**Overview of volume per atom and net spin moment per atom outside the frozen 4f shells for crystals that contain gallium**

For 8 crystals that contain gallium we calculated the volume per atom and net spin moment per atom outside the frozen 4f shells with PBE+U in VASP, and the results are in the table below.

\begin{tabular}{lrrr}
\hline
crystal & structure & volume per atom (Å³) & net moment per atom, without frozen 4f (μB) \\
\hline
Eu3Ho5MnGa3 & P6\_3mc & 27.46 & 1.674 \\
NdEu2GaCo3 & Cmcm & 21.73 & 1.744 \\
EuEr2Ga3Ru2 & Cmcm & 21.09 & 0.906 \\
Pr2GdGa12 & Immm & 20.61 & 0.495 \\
GdHo4Al6Ga9 & R-3m & 19.30 & 0.353 \\
EuHoGa5Pd3 & Cmc2\_1 & 19.09 & 0.712 \\
GdHo2Ga9Ni2 & Immm & 17.78 & 0.516 \\
Nd2MnGaO6 & P2\_1/c & 12.29 & 0.400 \\
\hline
\end{tabular}

In terms of volume per atom, Nd2MnGaO6 sits at the low end with 12.29 Å³ and Eu3Ho5MnGa3 at the high end with 27.46 Å³. There is a rough trend that the net spin moment per atom outside the frozen 4f shells is larger where the volume per atom is larger. Pr2GdGa12 and EuHoGa5Pd3 do not follow this. The volume per atom of Pr2GdGa12 is larger (20.61 Å³ versus 19.09 Å³), but its net spin moment per atom outside the frozen 4f shells of 0.495 μB is smaller than the 0.712 μB of EuHoGa5Pd3. The same happens with GdHo4Al6Ga9 and GdHo2Ga9Ni2. Of the two, GdHo4Al6Ga9 has the larger volume per atom (19.30 Å³ vs. 17.78 Å³), while its net spin moment per atom outside the frozen 4f shells (0.353 μB) is smaller than that of GdHo2Ga9Ni2 (0.516 μB). The mean volume per atom is 22.34 Å³ for the 4 crystals that contain europium and 17.50 Å³ for all other crystals in the table.

Calculations like these don't tell us whether all of these crystals can actually be made, and some of them exist only on paper.